## Calculated band gap, mean nearest-neighbour distance and surface energy of films that contain fluorine

The band gap, mean nearest-neighbour distance and surface energy shown here for 11 films that contain fluorine come from PBEsol calculations run in Quantum ESPRESSO 7.5.

| crystal | crystal structure | film | band gap (eV) | mean nearest-neighbour distance (Å) | surface energy (J/m²) |
|---|---|---|---|---|---|
| KF(001) | rock salt | 21.3 Å | 5.32 | 2.6358 | 0.19 |
| PbF2(111) | fluorite | 10.2 Å | 4.16 | 2.4826 | 0.25 |
| SrF2(111) | fluorite | 6.6 Å | 6.41 | 2.4584 | 0.38 |
| KYF4(11-20) | R-3m | 5.9 Å | 6.33 | 2.2376 | 0.44 |
| FeF2(001) | rutile | 7.1 Å | 0.00 | 1.9358 | 0.54 |
| Cd2HgF6(100) | Immm | 5.8 Å | 1.96 | 2.2958 | 0.55 |
| BaLiTeF(100) | P4/nmm | 8.9 Å | 2.03 | 2.6066 | 0.59 |
| PdF2(001) | rutile | 6.9 Å | 0.00 | 2.0148 | 0.62 |
| CrF2(001) | P2_1/c | 11.8 Å | 0.00 | 1.9621 | 0.88 |
| Li2CrF6(100) | P4_2/mnm | 9.1 Å | 0.00 | 1.8081 | 0.89 |
| Sc3C2F(11-20) | P-3m1 | 6.6 Å | 0.73 | 2.1149 | 2.09 |

Although the mean nearest-neighbour distance of KF(001) (2.6358 Å) is close to that of BaLiTeF(100) (2.6066 Å), the band gap is quite different: 5.32 eV for KF(001) and 2.03 eV for BaLiTeF(100). Crystals with a larger mean nearest-neighbour distance tend to have a larger band gap as well. Not every pair fits. The mean nearest-neighbour distance of BaLiTeF(100) is larger than that of KYF4(11-20) (2.6066 Å against 2.2376 Å), and still the band gap of BaLiTeF(100) is smaller (2.03 eV against 6.33 eV).